### Films with (110) faces that contain oxygen: band gap and surface energy

The entries in the table are the band gap and surface energy of 20 films with (110) faces that contain oxygen, computed with PBEsol in VASP.

<table>
<tr><th>crystal</th><th>crystal structure</th><th>film</th><th>band gap (eV)</th><th>surface energy (J/m²)</th></tr>
<tr><td>HfSiO4(110)</td><td>I4_1/amd</td><td>11.6 Å</td><td>4.56</td><td>1.38</td></tr>
<tr><td>Y2Si2O7(110)</td><td>C2/m</td><td>10.7 Å</td><td>4.27</td><td>1.04</td></tr>
<tr><td>ScPO4(110)</td><td>I4_1/amd</td><td>4.7 Å</td><td>4.20</td><td>0.88</td></tr>
<tr><td>LuNbO4(110)</td><td>I4_1/amd</td><td>7.6 Å</td><td>3.59</td><td>0.83</td></tr>
<tr><td>Li2GeO3(110)</td><td>Cmc2_1</td><td>14.3 Å</td><td>3.40</td><td>0.92</td></tr>
<tr><td>CaV2O6(110)</td><td>C2/m</td><td>3.4 Å</td><td>2.65</td><td>0.44</td></tr>
<tr><td>Ba2YNbO6(110)</td><td>Fm-3m</td><td>11.9 Å</td><td>2.59</td><td>1.32</td></tr>
<tr><td>Zn2SiO4(110)</td><td>I-42d</td><td>7.5 Å</td><td>2.34</td><td>1.01</td></tr>
<tr><td>Ba2YTaO6(110)</td><td>Fm-3m</td><td>8.9 Å</td><td>2.27</td><td>1.41</td></tr>
<tr><td>Sr2SnO4(110)</td><td>Cmce</td><td>5.2 Å</td><td>2.23</td><td>1.10</td></tr>
<tr><td>GeO2(110)</td><td>rutile</td><td>15.7 Å</td><td>1.42</td><td>1.07</td></tr>
<tr><td>In2O3(110)</td><td>C2/m</td><td>12.7 Å</td><td>0.94</td><td>1.31</td></tr>
<tr><td>ZnCdO2(110)</td><td>P4/mmm</td><td>4.5 Å</td><td>0.00</td><td>0.56</td></tr>
<tr><td>TiTaO4(110)</td><td>I4_1md</td><td>7.1 Å</td><td>0.00</td><td>1.02</td></tr>
<tr><td>LaO(110)</td><td>rock salt</td><td>3.6 Å</td><td>0.00</td><td>1.36</td></tr>
<tr><td>TiRuO4(110)</td><td>I4_1md</td><td>9.3 Å</td><td>0.00</td><td>1.35</td></tr>
<tr><td>NiO2(110)</td><td>I4/m</td><td>13.3 Å</td><td>0.00</td><td>0.76</td></tr>
<tr><td>WO2(110)</td><td>P4_2/mnm</td><td>10.5 Å</td><td>0.00</td><td>1.91</td></tr>
<tr><td>Zr2CO(110)</td><td>P4/mmm</td><td>9.2 Å</td><td>0.00</td><td>1.48</td></tr>
<tr><td>ZrTi2N2O(110)</td><td>I4mm</td><td>10.9 Å</td><td>0.00</td><td>1.18</td></tr>
</table>

Knowing the band gap of a crystal in this table tells us little about its surface energy. The surface energy ranges from 0.44 J/m² for CaV2O6(110) to 1.91 J/m² for WO2(110).